# Table of Poisson's ratio, lattice parameter a, entropy at 298 K and Grüneisen parameter for crystals with the half-Heusler structure

My calculations with PET-OMAD-S in UPET 0.3.1 gave the Poisson's ratio, lattice parameter a, entropy at 298 K and Grüneisen parameter of the 11 crystals with the half-Heusler structure shown in the table.

```
crystal  Poisson's ratio   a (Å)  entropy at 298 K (J/(K·mol of atoms))  Grüneisen parameter at 300 K
MgPdSb             0.350  6.2666                                     36                          1.80
ScAuGe             0.340  6.1973                                     36                          1.55
NbRuSb             0.337  6.1221                                     32                          1.68
LiCdBi             0.296  6.7953                                     44                          1.01
ScPtSb             0.292  6.3117                                     35                          1.54
YPdBi              0.286  6.6269                                     41                          1.82
MgCuSb             0.272  6.1604                                     35                          1.79
LiMgAs             0.229  6.1519                                     27                          1.17
LiMgSb             0.228  6.5934                                     32                          1.13
LiMgP              0.189  5.9687                                     22                          1.23
LiMgN              0.185  4.9731                                     14                          1.38
```

There is a rough trend in the table. The crystals with a higher Poisson's ratio usually also have a higher entropy at 298 K. For NbRuSb and YPdBi, the relation is reversed. The Poisson's ratio of NbRuSb is higher (0.337 against 0.286), but its entropy at 298 K is lower (32 J/(K·mol of atoms) against 41 J/(K·mol of atoms)).